# Films that contain tungsten, density of states near the Fermi level and maximum atomic spin moment

The following 11 films that contain tungsten are listed with their density of states near the Fermi level and maximum atomic spin moment, as calculated in the unnamed plane-wave code with r2SCAN. The calculations use structures relaxed earlier with PBEsol.

\begin{tabular}{lrrrr}
\hline
crystal & crystal structure & film & DOS within 0.2 eV of the Fermi level (states/eV per atom) & max. spin moment of an atom (μB) \\
\hline
MnW(010) & Cmm2 & 4.2 Å & 1.00 & 3.285 \\
MnCo2Ni2Pt2W(110) & – & 8 Å, W at the surface & 0.72 & 3.349 \\
Mn2Ni5W3(110) & – & 9 Å, Mn at the surface & 0.70 & 3.933 \\
MnCo2WP2(100) & Pmn2\_1 & 7.1 Å & 0.69 & 3.408 \\
CoW(11-20) & WC type & 4.0 Å & 0.66 & 1.641 \\
CrW2MoN4(010) & Cm & 7.1 Å & 0.40 & 1.914 \\
Zr3TiW2C6(11-20) & – & 9 Å, Ti at the surface & 0.33 & 0.000 \\
VWO4(100) & Cmmm & 9.9 Å & 0.32 & 1.563 \\
Nb2VWO8(010) & Cmm2 & 6.8 Å & 0.31 & 1.496 \\
VWMo3C5(010) & – & 14 Å, V at the surface & 0.23 & 0.754 \\
TaWMo3C5(010) & – & 14 Å, Ta at the surface & 0.21 & 0.228 \\
\hline
\end{tabular}

As a tendency, maximum atomic spin moment is larger in crystals whose density of states near the Fermi level is higher. Compare MnW(010) and Mn2Ni5W3(110): density of states near the Fermi level 1.00 states/eV per atom against 0.70 states/eV per atom, maximum atomic spin moment 3.285 μB against 3.933 μB. Here the higher density of states near the Fermi level comes with a maximum atomic spin moment that is smaller. Compared with Nb2VWO8(010), Zr3TiW2C6(11-20) too has the higher density of states near the Fermi level (0.33 states/eV per atom against 0.31 states/eV per atom) but a maximum atomic spin moment that is smaller (0.000 μB against 1.496 μB). The largest maximum atomic spin moment belongs to Mn2Ni5W3(110), at 3.933 μB. The smallest belongs to Zr3TiW2C6(11-20), at 0.000 μB. The mean maximum atomic spin moment is 3.494 μB among the 4 crystals that contain manganese and 1.085 μB among the others.